### Effective hole mass, minimum direct gap and volume per atom of crystals that contain aluminium

VASP was used to calculate effective hole mass, minimum direct gap and volume per atom at the PBE level for 8 crystals that contain aluminium, and the table reports the values obtained. PBE usually overestimates volumes slightly, so the densities come out slightly low.

\begin{tabular}{lrrrr}
\hline
crystal & structure & hole mass (mₑ) & minimum direct gap (eV) & volume per atom (Å³) \\
\hline
AlIn5P6 & Cm & 0.2 & 0.81 & 25.4 \\
TiAl2PbO6 & R32 & 1.8 & 1.24 & 10.6 \\
Al4SiO8 & C2/m & 4.4 & 4.53 & 9.8 \\
AlBAs2 & R3m & 0.2 & 0.44 & 18.7 \\
La3ScAl2O9 & P4/mmm & 0.8 & 2.97 & 11.9 \\
LiAlTe2 & I-42d & 0.4 & 2.45 & 30.7 \\
Al2Ga2As3P & Cm & 0.2 & 0.87 & 22.9 \\
AlGa2P2N & Imm2 & 0.2 & 0.38 & 17.1 \\
\hline
\end{tabular}

Crystals with a larger volume per atom mostly have a smaller effective hole mass. LiAlTe2 and AlBAs2 deviate from this tendency. LiAlTe2 has the larger volume per atom of the two (30.7 Å³ against 18.7 Å³), yet its effective hole mass is larger than that of AlBAs2 (0.4 mₑ against 0.2 mₑ). Mean volume per atom: 10.8 Å³ for the 3 crystals that contain oxygen, 23.0 Å³ for the remaining crystals.